Calculated defect formation energy, outward shift of the neighbours and gap between filled and empty levels are given here for 6 point defects in crystals that contain silicon. The method is LDA, and the program is VASP.

| crystal | crystal structure | defect | defect formation energy (eV) | mean outward shift of neighbours (Å) | gap between filled and empty levels (eV) |
|---|---|---|---|---|---|
| SiGeN2O | Cc | Si-on-Ge antisite, cell of 30 atoms | −2.78 | −0.09 | 4.0 |
| WMo2Si6 | C222 | Mo-on-W antisite, cell of 36 atoms | −0.54 | 0.00 | 0.0 |
| SiGe | Imm2 | Si-on-Ge antisite (site 5 of 5), cell of 30 atoms | 0.03 | −0.04 | 0.3 |
| Si3Ge4Sn | P-43m | Si-on-Ge antisite, cell of 32 atoms | 0.05 | −0.04 | 0.2 |
| RuSi | P2_13 | Si vacancy, cell of 31 atoms | 1.82 | −0.04 | 0.0 |
| Si4SnC5 | Cm | C vacancy (site 3 of 5), cell of 29 atoms | 4.56 | 0.01 | 0.0 |

In most pairs of crystals, the one with the larger outward shift of the neighbours has the smaller gap between filled and empty levels. Split the table by whether the crystals contain germanium. The 3 that do have a mean gap between filled and empty levels of 1.5 eV. The others have a mean of 0.0 eV.

The defects are neutral. Their energies refer to atoms exchanged with the pure elements.